Calculated effective hole mass and band gap for crystals of 5 elements

For 15 crystals of 5 elements, effective hole mass and band gap were calculated with LAK using VASP. The results are tabulated below. The crystal structures were relaxed beforehand with r2SCAN. The mean atomic mass is derived from the formula rather than computed. Whether every crystal listed here can be made is not settled by these calculations. Some are known only on paper.

| crystal | hole mass (mₑ) | mean atomic mass (u) | band gap (eV) |
|---|---|---|---|
| LuYTaNbO8 (P2) | 1.8 | 55.48 | 4.1 |
| BaSrTiSnO6 (Pmmm) | 1.2 | 48.75 | 3.3 |
| MgCd4HgSe4S2 (Cm) | 0.4 | 87.88 | 1.4 |
| BaSrZrTiO6 (Pmmm) | 1.4 | 46.00 | 2.9 |
| SrHf2Si6PbO18 (P312) | 2.0 | 39.58 | 4.6 |
| GeP2H5CI3 (Amm2) | 0.8 | 44.36 | 1.3 |
| LaLuTaNbO8 (P2) | 2.0 | 59.64 | 4.1 |
| Bi2Sb2Te4SeS (Cm) | 0.4 | 128.29 | 0.8 |
| Al2In2SbAs2P (Pm) | 0.4 | 73.27 | 0.9 |
| MgCd4HgSe3S3 (Cm) | 0.4 | 83.97 | 1.5 |
| AlGaInAsP2 (Cm) | 0.3 | 58.07 | 1.8 |
| SnH5CI3N2 (Amm2) | 0.1 | 45.37 | 1.0 |
| PbP2H5CI3 (Amm2) | 0.7 | 55.57 | 1.3 |
| CdHg3Pb2Te4Se2 (Cm) | 0.6 | 149.74 | 0.9 |
| ZrSi2Ge4SnO16 (Cm) | 1.5 | 33.86 | 3.2 |

The effective hole mass and the band gap largely follow each other: a larger effective hole mass usually comes with a larger band gap. One exception is CdHg3Pb2Te4Se2 compared with AlGaInAsP2: its effective hole mass is larger (0.6 mₑ against 0.3 mₑ), but its band gap is smaller (0.9 eV against 1.8 eV). Bi2Sb2Te4SeS is a further exception: its effective hole mass is larger than that of SnH5CI3N2 (0.4 mₑ against 0.1 mₑ), yet its band gap is smaller (0.8 eV against 1.0 eV). The mean effective hole mass is 1.6 mₑ for the 6 crystals that contain oxygen and 0.5 mₑ for the remainder.